**Films that contain gallium: calculated minimum direct gap, electron affinity, ionisation energy and mean nearest-neighbour distance**

For 14 films that contain gallium, the minimum direct gap, electron affinity, ionisation energy and mean nearest-neighbour distance given below were calculated with r2SCAN using the unnamed code.

| crystal | crystal structure | film | minimum direct gap (eV) | electron affinity (eV) | ionisation energy (eV) | mean nearest-neighbour distance (Å) |
|---|---|---|---|---|---|---|
| Li3Al2GaO6(010) | C2/m | 12.8 Å | 4.17 | 2.075 | 6.239 | 1.9075 |
| NbGaO4(010) | Cmmm | 6.7 Å | 3.38 | 4.176 | 7.557 | 1.9223 |
| SrAlGaSe4(100) | P4/nbm | 3.8 Å | 2.89 | 3.112 | 6.002 | 2.5195 |
| GaBiO3(001) | Pcca | 5.0 Å | 2.69 | 2.574 | 5.259 | 2.0292 |
| AlGa2In2P5(010) | Cm | 4.0 Å | 2.36 | 3.584 | 5.819 | 2.3283 |
| InGaZnO4(11-20) | R3m | 6.7 Å | 2.23 | 4.398 | 6.512 | 1.9315 |
| Ga2AsP(11-20) | R3m | 7.8 Å | 1.96 | 4.001 | 5.403 | 2.3584 |
| Al2Ga3SbP4(11-20) | R3m | 7.9 Å | 1.53 | 4.103 | 5.331 | 2.3636 |
| GaInS3(11-20) | R3c | 9.5 Å | 1.50 | 5.278 | 6.780 | 2.3149 |
| GaSb(11-20) | wurtzite | 12.8 Å | 1.17 | 3.873 | 4.808 | 2.6350 |
| GaInO3(001) | C2/m | 11.8 Å | 1.13 | 5.663 | 6.759 | 1.8887 |
| GaInAsN(11-20) | R3m | 7.6 Å | 0.83 | 4.490 | 5.257 | 2.0769 |
| GaInBiAs(11-20) | R3m | 11.0 Å | 0.57 | 4.008 | 4.580 | 2.5647 |
| GaIn4Bi3As2(100) | I-4m2 | 9.2 Å | 0.20 | 4.032 | 4.235 | 2.7257 |

Crystals with a higher ionisation energy mostly have a smaller mean nearest-neighbour distance. For SrAlGaSe4(100) and GaInAsN(11-20), the ionisation energy is 6.002 eV and 5.257 eV, and the mean nearest-neighbour distance is 2.5195 Å and 2.0769 Å. Here the crystal with the higher ionisation energy has the larger mean nearest-neighbour distance, against the tendency. Among these crystals, GaInO3(001) has the smallest mean nearest-neighbour distance, 1.8887 Å, while that of GaIn4Bi3As2(100) is largest, 2.7257 Å.